Computed formation energy and volume per atom for a set of crystals that contain indium

For 13 crystals that contain indium, the formation energy and volume per atom were calculated with PET-OMat-S+D3(BJ) in UPET. The results follow. The mean atomic mass is not a computed result. It follows from the chemical formula.

| crystal | structure | formation energy (eV/atom) | mean atomic mass (u) | volume per atom (Å³) |
|---|---|---|---|---|
| In8Se5S3 | P3m1 | -0.5265 | 88.1 | 28.058 |
| AlGaIn2Sb2As2 | Cm | -0.1275 | 90.0 | 28.585 |
| In4Se3S | P3m1 | -0.5133 | 91.0 | 28.556 |
| Al3Ga4InN8 | R-3m | -0.5233 | 36.7 | 9.495 |
| Y2ScInN4 | Cmme | -1.4202 | 49.2 | 13.245 |
| AlGa4InSe3S3 | Cm | -0.6427 | 62.8 | 23.706 |
| GaInTeSe | Cm | -0.3709 | 97.8 | 30.346 |
| AlIn4As5 | I-4m2 | -0.2049 | 86.1 | 27.294 |
| In2SeS | Cm | -0.5440 | 85.2 | 27.776 |
| In4AsP2N | R3m | -0.0162 | 76.3 | 23.679 |
| ScInN2 | P-4m2 | -0.8905 | 46.9 | 15.027 |
| Sc9Al2InN12 | C2/m | -1.7776 | 30.9 | 10.854 |
| Sc4InN5 | Immm | -1.6614 | 36.5 | 11.521 |

Of all entries, In4AsP2N has the highest formation energy, at -0.0162 eV/atom. Sc9Al2InN12 has the lowest, at -1.7776 eV/atom. Crystals with a higher formation energy tend to have a higher mean atomic mass as well. Compare In4AsP2N and In4Se3S. The formation energy is higher for In4AsP2N (-0.0162 eV/atom) than for In4Se3S (-0.5133 eV/atom), while the mean atomic mass is lower for In4AsP2N (76.3 u) than for In4Se3S (91.0 u). Likewise, the formation energy of Al3Ga4InN8 is higher than that of AlGa4InSe3S3 (-0.5233 eV/atom against -0.6427 eV/atom), but its mean atomic mass, at 36.7 u, is lower than that of AlGa4InSe3S3 (62.8 u). The 4 crystals that contain scandium have a mean formation energy of -1.4374 eV/atom, against -0.3855 eV/atom for the others. In4Se3S and Al3Ga4InN8 are close in formation energy, at -0.5133 eV/atom and -0.5233 eV/atom, yet well apart in mean atomic mass, at 91.0 u and 36.7 u.